A table of densities of states near the Fermi level for crystals that contain tantalum

Listed in the table are the densities of states near the Fermi level of 17 crystals that contain tantalum, computed with LAK using the VASP code. The structures themselves come from an earlier relaxation with PBE, not from the method used for the properties. The mean atomic mass, by contrast, is not a result of the calculations. It can be found from the formula.

```
crystal,DOS within 0.2 eV of the Fermi level (states/eV per atom),mean atomic mass (u)
Sr2TaVO6 (P4/mmm),0.11,50
TaSi3Ge2C2 (Cm),0.16,54
Ta2Si3C5 (P3m1),0.17,51
TaNbN2 (P3m1),0.22,75
Ta2MoSi6 (Immm),0.25,70
Ta2NbC3 (Immm),0.30,82
TaSiC2 (P6_3mc),0.31,58
Ta3NbC4 (P4/mmm),0.31,85
TaSi3Ge4 (Amm2),0.34,69
TaWN2 (Imm2),0.34,98
TaW5 (Cmmm),0.36,183
ZrTaSi2 (Pmc2_1),0.39,82
ZrTaNb2N4 (R3m),0.41,64
TiTaSiGe (Pmmm),0.42,82
Ta3VMoC5 (R3m),0.42,75
Ta4C (Pm-3m),0.75,147
TaAg3 (Cu3Au type),1.64,126
```

If you sort the table by density of states near the Fermi level, you will find that a higher density of states near the Fermi level generally means a higher mean atomic mass. One exception is worth pointing out: ZrTaNb2N4 has a higher density of states near the Fermi level than Ta2NbC3 (0.41 states/eV per atom against 0.30 states/eV per atom), but its mean atomic mass is lower, 64 u compared with 82 u. Not every crystal in this list is necessarily one that can be made. Calculations of this kind cannot settle that question, and some of the crystals exist only on paper.